Maximum gap near the Fermi level, maximum atomic spin moment and defect formation energy for a set of point defects in crystals that contain sulfur

The table below lists the maximum gap near the Fermi level, maximum atomic spin moment and defect formation energy of 7 point defects in crystals that contain sulfur, all calculated with PBEsol in SIESTA 5.4.2.

```
crystal  crystal structure                                                                      defect  max. gap near the Fermi level (eV)  max. spin moment of an atom (μB)  defect formation energy (eV)
MoSeS                    –                                  Mo-on-Se antisite, sheet, cell of 36 atoms                               0.605                             1.756                          5.00
Si2P2S              Cmc2_1                                                 P vacancy, cell of 29 atoms                               0.536                             0.403                          2.44
ZnS                   Imm2  H interstitial, +0.75% biaxial strain in the (110) plane, cell of 33 atoms                               1.812                             0.329                          2.41
MnS                   R-3m                                            S interstitial, cell of 29 atoms                               0.376                             4.117                          1.63
ZrHfSO3               Pmm2                                           Zr interstitial, cell of 25 atoms                               1.210                             0.002                          0.23
CrAgS2                 R3m                                   S vacancy (6-fold site), cell of 27 atoms                               0.548                             3.073                          2.21
Mn2SeS                R-3m                                          Se-on-S antisite, cell of 28 atoms                               0.480                             4.074                          0.80
```

There is a general tendency in the table for the maximum gap near the Fermi level to decrease as the maximum atomic spin moment increases. Not every pair follows the trend. Compare the Mo-on-Se antisite in MoSeS and the P vacancy in Si2P2S: the maximum atomic spin moment is 1.756 μB for the Mo-on-Se antisite in MoSeS and 0.403 μB for the P vacancy in Si2P2S, while the maximum gap near the Fermi level is 0.605 eV and 0.536 eV, so here the maximum gap near the Fermi level is larger for the crystal whose maximum atomic spin moment is larger. The maximum gap near the Fermi level ranges from 0.376 eV for the S interstitial in MnS up to 1.812 eV for the H interstitial in ZnS.